The table lists the minimum direct gap, effective electron mass, effective hole mass and density of 15 crystals of space group Amm2. All values were calculated with PBEsol in VASP.

```
crystal       minimum direct gap (eV)  electron mass (mₑ)  hole mass (mₑ)  density (g/cm³)
Zn3CdSeS3                        1.03               0.134           0.324             4.71
ZrSi3C4                          1.53               0.457           1.252             3.94
Si5Ge3                           0.50               0.327           0.167             3.55
ZrTiPb2S6                        0.93               0.459           0.596             5.19
Li8SnPbO8                        1.86               0.534           1.490             4.39
Al3BAs4                          0.40               0.126           0.185             3.96
MgZnCd2Te4                       0.96               0.085           0.204             5.29
TaSn2BiO6                        2.13               0.723           0.662             7.44
Al3BP4                           0.91               0.499           0.331             2.47
Zn2Cd2Te2SeS                     0.45               0.073           0.152             5.53
KScZr2O6                         3.75               1.469           1.794             4.31
Al2In2AsP3                       1.22               0.315           0.212             4.01
CaTiO3                           2.79               0.689           1.259             3.92
ZrHf2SiO8                        3.54               1.176           2.598             7.89
Zr2HfSnO8                        2.95               0.526           1.512             7.53
```

In most pairs of crystals, the one with the larger minimum direct gap also had the larger effective hole mass. An example that did not follow was Al2In2AsP3 against ZrTiPb2S6. The minimum direct gap was 1.22 eV for Al2In2AsP3 and 0.93 eV for ZrTiPb2S6, yet the effective hole mass of Al2In2AsP3 (0.212 mₑ) was smaller than that of ZrTiPb2S6 (0.596 mₑ). MgZnCd2Te4 compared with Al3BP4 is an exception too. Although the minimum direct gap of MgZnCd2Te4 is larger (0.96 eV against 0.91 eV), its effective hole mass is smaller: 0.204 mₑ against 0.331 mₑ.